The maximum shift of a host atom and gap between filled and empty levels given below for 16 oxygen vacancies in crystals that contain oxygen were obtained from PBE calculations performed with the unnamed plane-wave code.

| crystal | crystal structure | defect | max. shift of a host atom (Å) | gap between filled and empty levels (eV) |
|---|---|---|---|---|
| SiGeO4 | P2_1/c | O vacancy (next to 1 Ge and 2 Si), cell of 35 atoms | 0.313 | 2.531 |
| ScNbPb2O6 | Amm2 | O vacancy (next to 2 Sc), cell of 29 atoms | 0.197 | 1.078 |
| LaAgO2 | P6_3/mmc | O vacancy, cell of 31 atoms | 0.395 | 1.665 |
| La4Ti5Te3O24 | P1 | O vacancy (site 22 of 24), cell of 35 atoms | 0.652 | 2.220 |
| HfGeO4 | I4_1/a | O vacancy, cell of 23 atoms | 0.320 | 2.757 |
| Al2O3 | R-3c | O vacancy, cell of 39 atoms | 0.108 | 3.935 |
| Na6MgO4 | P6_3mc | O vacancy (6-fold site), cell of 43 atoms | 0.184 | 0.483 |
| ZrTiPb2O6 | P4mm | O vacancy (next to 1 Ti), cell of 29 atoms | 0.782 | 0.720 |
| Ba2TiPbO6 | P4mm | O vacancy (6-fold site), cell of 39 atoms | 0.361 | 1.081 |
| Si3GeSn4O16 | Imm2 | O vacancy (site 6 of 8), cell of 23 atoms | 0.669 | 1.424 |
| FeSbO4 | I-4m2 | O vacancy (next to 2 Fe and 1 Sb), cell of 35 atoms | 0.189 | 0.549 |
| MgZn2Cd3O6 | P3m1 | O vacancy (site 3 of 6), cell of 35 atoms | 0.467 | 0.000 |
| Mg2Zn3O5 | R3m | O vacancy (site 4 of 5), cell of 29 atoms | 0.166 | 1.075 |
| MgTi2GeO6 | R3 | O vacancy (3-fold site), cell of 39 atoms | 0.481 | 0.545 |
| WO3 | P4/nmm | O vacancy (next to 2 W), cell of 31 atoms | 0.422 | 0.000 |
| MgZn3Cd2O6 | Cm | O vacancy (site 1 of 6), cell of 35 atoms | 0.360 | 1.454 |

Across the table, the maximum shift of a host atom is largest for the O vacancy in ZrTiPb2O6 (0.782 Å) and smallest for the O vacancy in Al2O3 (0.108 Å). We find no consistent trend linking the gap between filled and empty levels to the maximum shift of a host atom among the entries listed. A mean maximum shift of a host atom of 0.569 Å is found for the 4 crystals that contain titanium, and a mean of 0.316 Å for all others.